## Point defects in crystals that contain aluminium: substitution energy and maximum atomic spin moment

Listed below are 8 point defects in crystals that contain aluminium together with their substitution energy and maximum atomic spin moment, as calculated in GPAW at the r2SCAN level.

```
crystal     crystal structure                      defect  substitution energy (eV)  max. spin moment of an atom (μB)
AlIn5Sb2P4               P3m1   S-doped, cell of 36 atoms                     −0.65                               0.1
Al2Cu                   P-3m1  Mn-doped, cell of 27 atoms                      0.10                               3.3
Al2Se3                     R3   P-doped, cell of 40 atoms                      0.99                               0.1
NaAlTeS                  Pmm2  Sb-doped, cell of 32 atoms                      1.01                               0.3
AlGaTeS2                 Imm2   I-doped, cell of 30 atoms                      1.13                               0.1
Al2Ga3As5                 R3m  Fe-doped, cell of 30 atoms                      1.62                               3.5
AlN                  wurtzite  Mg-doped, cell of 36 atoms                      3.64                               0.1
AlIn2N3                  P3m1  Hg-doped, cell of 24 atoms                      5.67                               0.2
```

The highest substitution energy in the table belongs to Hg-doped AlIn2N3, at 5.67 eV, and the lowest to S-doped AlIn5Sb2P4, at −0.65 eV. Sorting the crystals by substitution energy does not bring any clear order to the maximum atomic spin moment. Defect energies are for neutral defects, with atoms exchanged with the pure elements.